This table records the density of states near the Fermi level, phonon-limited resistivity at 300 K and electron mean free path at 300 K obtained for 10 crystals of space group Amm2 that contain nitrogen. All values were calculated with r2SCAN in the unnamed plane-wave code.

```
crystal   DOS within 0.2 eV of the Fermi level (states/eV per atom)  resistivity from phonons at 300 K (μΩ cm)  electron mean free path at 300 K (nm)
Ta2MoCN2                                                      0.163                                         16                                     18
VW2CN2                                                        0.349                                         19                                      7
Ta2NbCN2                                                      0.217                                         24                                      9
V3CN2                                                         0.262                                         26                                      7
Nb3CN2                                                        0.234                                         27                                      8
NbW2CN2                                                       0.342                                         29                                      5
TaW2CN2                                                       0.342                                         36                                      4
TiTaNbN3                                                      0.480                                         42                                      4
Ta2WN3                                                        0.350                                         43                                      4
TiTa2N3                                                       0.492                                         45                                      4
```

Crystals with a longer electron mean free path at 300 K mostly had a lower density of states near the Fermi level. VW2CN2 and NbW2CN2 did not follow this tendency. VW2CN2 had the longer electron mean free path at 300 K of the two (7 nm against 5 nm), but its density of states near the Fermi level of 0.349 states/eV per atom was higher than the 0.342 states/eV per atom of NbW2CN2. The mean density of states near the Fermi level was 0.273 states/eV per atom for the 7 crystals that contain carbon, and 0.441 states/eV per atom for the rest. The calculated density of states near the Fermi level was highest for TiTa2N3 (0.492 states/eV per atom) and lowest for Ta2MoCN2 (0.163 states/eV per atom).